This entry lists 9 crystals of space group Cmcm together with their Poisson's ratio, band gap and Debye temperature, which I obtained from PBE calculations in VASP 6.6.1.

```
crystal	Poisson's ratio	band gap (eV)	elastic Debye temperature (K)
Au	0.424	0.000	141
LiTaO3	0.359	3.670	275
Cu2S	0.325	0.000	253
WO3	0.309	1.345	427
Na2AgAs	0.271	0.707	227
Ge3Pb	0.261	0.000	217
Li4SiO4	0.246	5.314	760
Si	0.245	0.519	559
WSiGe	0.178	0.000	516
```

- There is a tendency for the Debye temperature to be lower in crystals whose Poisson's ratio is higher, but it does not hold for every pair.
- LiTaO3 does not fit this: its Poisson's ratio is higher than that of Ge3Pb (0.359 against 0.261), yet its Debye temperature is higher (275 K against 217 K).
- Of all entries, Au comes out with the highest Poisson's ratio (0.424), while WSiGe has the lowest (0.178).
- For the 3 entries that contain silicon, the mean Poisson's ratio comes to 0.223, compared with 0.325 for all others.